Calculated mean nearest-neighbour distance and surface energy of 12 films with (110) faces are given below. Method: r2SCAN. Program: unnamed code.

```
crystal      crystal structure    film  mean nearest-neighbour distance (Å)  surface energy (J/m²)
Ra(110)                    bcc   7.2 Å                                 4.44                   0.27
Ti(110)                    fcc  11.5 Å                                 2.82                   2.02
CdSe(110)            rock salt   9.9 Å                                 2.75                   0.64
MoSi2(110)              I4/mmm   6.8 Å                                 2.55                   2.28
NiCu2(110)            fluorite  11.3 Å                                 2.33                   1.47
IrGeP(110)              Pmn2_1  10.1 Å                                 2.33                   1.38
FeSi(110)            CsCl type  17.4 Å                                 2.33                   1.85
ScAlN2(110)             P4/mmm   6.4 Å                                 2.06                   1.16
Ti2N(110)               rutile  10.4 Å                                 2.04                   2.63
NbN(110)           zinc blende  13.5 Å                                 2.01                   0.29
IrO2(110)                 Pa-3   3.4 Å                                 1.89                   2.01
TiO2(110)                 C2/m  10.6 Å                                 1.82                   0.78
```

For these crystals, surface energy and mean nearest-neighbour distance are not related in any evident way. Surface energy ranges from 0.27 J/m² for Ra(110) to 2.63 J/m² for Ti2N(110).